# Calculated surface energy and band gap of films with (100) faces

For 7 films with (100) faces we ran PBE calculations in Quantum ESPRESSO. The table shows the resulting surface energy and band gap.

```
crystal         crystal structure    film  surface energy (J/m²)  band gap (eV)
KClO3(100)                   Pnma  13.8 Å                  0.074          5.353
FeNi(100)                    C2/m  16.4 Å                  2.054          0.000
GaIn2As2P(100)               Imm2   8.4 Å                  0.472          0.986
LaNi2B2C(100)              I4/mmm   3.8 Å                  1.685          0.000
TaIrSi2(100)               Pmn2_1   4.1 Å                  1.327          0.184
NbMo(100)                    Cmmm   9.7 Å                  3.075          0.000
AlGa2P2N(100)                Imm2   3.6 Å                  0.616          1.119
```

On the whole, a larger band gap goes with a lower surface energy in this table. Expect some exceptions. An example that breaks the pattern: AlGa2P2N(100) (band gap 1.119 eV, surface energy 0.616 J/m²) and GaIn2As2P(100) (band gap 0.986 eV, surface energy 0.472 J/m²). Although the band gap of AlGa2P2N(100) is larger, its surface energy is higher.